### Maximum gap near the Fermi level and maximum atomic spin moment across point defects in crystals that contain sulfur, calculated values

The table below lists the maximum gap near the Fermi level and maximum atomic spin moment of 10 point defects in crystals that contain sulfur, which I calculated with HSE06+D3(BJ) in VASP. Before these calculations, all structures had been relaxed with r2SCAN+D3(BJ).

```
crystal   crystal structure                      defect  max. gap near the Fermi level (eV)  max. spin moment of an atom (μB)
ZrHf4S10               C2/m                       5% As                                 0.8                             0.284
TiS2              CdI2 type   V-doped, cell of 27 atoms                                 0.5                             1.428
SiS2              CdI2 type  Nb-doped, cell of 27 atoms                                 0.9                             0.623
GaS                    R-3m  Ge-doped, cell of 28 atoms                                 1.3                             0.170
BiS2                   C2/m   I-doped, cell of 36 atoms                                 1.3                             0.380
Ga3Se2S                P3m1  Bi-doped, cell of 36 atoms                                 1.2                             0.230
MoS2                    R3m   I-doped, cell of 48 atoms                                 0.9                             0.319
WS2                P6_3/mmc  Ru-doped, cell of 24 atoms                                 0.2                             0.839
SnS2                   R-3m  Sc-doped, cell of 36 atoms                                 1.5                             0.096
TiS3                 P2_1/m  Bi-doped, cell of 32 atoms                                 0.3                             0.326
```

I find the largest maximum atomic spin moment for V-doped TiS2, 1.428 μB, and the smallest maximum atomic spin moment for Sc-doped SnS2, 0.096 μB. Maximum atomic spin moment and maximum gap near the Fermi level broadly move in opposite directions. Most crystals with a larger maximum atomic spin moment have a smaller maximum gap near the Fermi level. One exception is I-doped BiS2: its maximum atomic spin moment is larger than that of ZrHf4S10 with 5% As (0.380 μB against 0.284 μB), yet its maximum gap near the Fermi level is larger (1.3 eV against 0.8 eV).